Crystals that contain hafnium: formation energy, maximum zone-centre phonon frequency without LO shift and volume per atom

This entry collects calculated values of the formation energy, maximum zone-centre phonon frequency without LO shift and volume per atom for 12 crystals that contain hafnium. All calculations were carried out in UPET at the PET-OMAD-S level. Calculations of this kind do not establish whether all of these crystals can be made, and some of them exist only on paper.

```
crystal      structure  formation energy (eV/atom)  max. phonon at Γ, no LO shift (cm⁻¹)  volume per atom (Å³)
Hf2Ta3            C2/m                      0.0936                                 136.4                  19.0
HfSnTe4            I-4                     -0.1898                                 192.8                  35.8
Mg2HfGeSe6          R3                     -0.8561                                 241.4                  23.0
Hf3WSi5Ge3          P2                     -0.4626                                 368.7                  15.7
HfCu2P2          P-3m1                     -0.6692                                 369.0                  14.9
Hf3VAlSi3           Pm                     -0.6423                                 440.7                  16.3
Zr3Hf4N7          R-3m                     -1.9638                                 566.3                  11.6
HfTiN2          P4/mmm                     -1.9231                                 571.2                  10.4
Hf4CN3           Pm-3m                     -1.7562                                 586.7                  11.6
Zr2HfCN2          Imm2                     -1.6862                                 605.0                  12.0
HfSi2C3         Cmc2_1                     -0.1799                                 825.7                  11.8
Hf3Si5Ge4C4         Pm                     -0.0479                                 899.1                  14.6
```

- For most pairs of crystals in the table, the one with the larger volume per atom has the lower maximum zone-centre phonon frequency without LO shift.
- An exception is Hf3Si5Ge4C4 compared with HfTiN2: its volume per atom is larger, 14.6 Å³ against 10.4 Å³, yet its maximum zone-centre phonon frequency without LO shift, 899.1 cm⁻¹, is higher than the 571.2 cm⁻¹ of HfTiN2.
- The largest volume per atom in the table belongs to HfSnTe4 (35.8 Å³), the smallest to HfTiN2 (10.4 Å³).
- For the subset of 4 crystals that contain nitrogen, the average volume per atom amounts to 11.4 Å³, whereas the other crystals give an average of 18.9 Å³.